## Table of formation energy and band gap for crystals that contain zinc

This table collects our PBE results for the formation energy and band gap of 11 crystals that contain zinc. We run all calculations in Quantum ESPRESSO 7.5.

| crystal | formation energy (eV/atom) | band gap (eV) |
|---|---|---|
| Zn3As2O8 (C2/c) | -1.2986 | 2.36 |
| ZnGa2O4 (R3m) | -1.6519 | 1.20 |
| MgZnPb2Te4 (Cm) | -0.4831 | 1.10 |
| Mg2Zn2GeO5 (R3m) | -1.7070 | 0.73 |
| Mg2ZnHgTe4 (R3m) | -0.5729 | 0.57 |
| ZnPbSe2 (I4/mcm) | -0.4794 | 0.00 |
| Zn4Ni5Si (P4/mmm) | -0.2995 | 0.00 |
| Zn5Te4S (I4/mmm) | -0.2117 | 0.00 |
| ZnHgSe2 (R3m) | -0.4193 | 0.00 |
| ZnAlCuP2 (Pmmm) | 0.0994 | 0.00 |
| Zn4SnSe5 (R-3m) | -0.4053 | 0.00 |

Mg2Zn2GeO5 gives the lowest formation energy we find in this table, -1.7070 eV/atom, while ZnAlCuP2 gives the highest formation energy, 0.0994 eV/atom. In most cases, a higher formation energy goes with a smaller band gap. Zn3As2O8 and Mg2Zn2GeO5 go against this tendency. The formation energy of Zn3As2O8 is higher (-1.2986 eV/atom against -1.7070 eV/atom), yet its band gap is larger (2.36 eV against 0.73 eV). The 3 crystals that contain oxygen have a mean formation energy of -1.5525 eV/atom, the others one of -0.3465 eV/atom. The formation energy of MgZnPb2Te4 is -0.4831 eV/atom and that of ZnPbSe2 is -0.4794 eV/atom, almost the same, yet the band gap differs clearly, 1.10 eV against 0.00 eV.

Whether all of these crystals can be made lies outside what such calculations show, and some are known only on paper.